### Crystals of space group P4/nmm: band gaps

Using VASP with HSEsol, we calculated the band gaps of 10 crystals of space group P4/nmm. The results are tabulated here. Before the present calculations, each structure was relaxed with PBE. Mean atomic mass is derived from composition, not from the calculations.

\begin{tabular}{lrr}
\hline
crystal & mean atomic mass (u) & band gap (eV) \\
\hline
TiBrCl & 54.4 & 3.186 \\
SrTiSnPbO6 & 55.7 & 3.262 \\
LaClO & 63.5 & 5.671 \\
MgPbO2 & 65.9 & 2.810 \\
WS3 & 70.0 & 0.000 \\
LaZnSbO & 85.5 & 0.614 \\
RbCuTe & 92.2 & 1.434 \\
LaIO & 93.9 & 4.734 \\
BaIF & 94.4 & 4.998 \\
ZrGeTe & 97.2 & 0.000 \\
\hline
\end{tabular}

We see no systematic dependence of mean atomic mass on band gap here.